Using CP2K 2026.2 with PBE, density of states near the Fermi level, lattice parameter b and mean nearest-neighbour distance were computed for 12 crystals of space group Immm that contain carbon, and these values make up the table below.

```
crystal,DOS within 0.2 eV of the Fermi level (states/eV per atom),b (Å),mean nearest-neighbour distance (Å)
Li3NiC4,0.1,4.25,1.75
Ti2NbCN2,0.4,4.33,2.15
Ta2NbV2C5,0.5,4.38,2.17
Ta2VC3,0.4,4.38,2.17
Ta2CrC3,0.3,4.39,2.17
Mg3NiC4,0.3,4.39,1.83
TiTa2C3,0.3,4.42,2.20
TaNb2CN2,0.4,4.43,2.18
TiNb2C3,0.3,4.45,2.21
Ta3NiC4,0.4,4.45,1.87
Ta2NbC3,0.3,4.46,2.22
Zr2HfCN2,0.3,4.62,2.28
```

Lattice parameter b and mean nearest-neighbour distance tend to move together here, a larger lattice parameter b mostly coming with a larger mean nearest-neighbour distance. Ta3NiC4 runs against this trend. Its lattice parameter b is larger than that of Ta2NbV2C5 (4.45 Å against 4.38 Å), yet its mean nearest-neighbour distance is smaller (1.87 Å against 2.17 Å). Mg3NiC4 and Ti2NbCN2 do not follow the tendency either. Here Mg3NiC4 has the larger lattice parameter b, at 4.39 Å against 4.33 Å for Ti2NbCN2, while its mean nearest-neighbour distance is smaller, with 1.83 Å against 2.15 Å.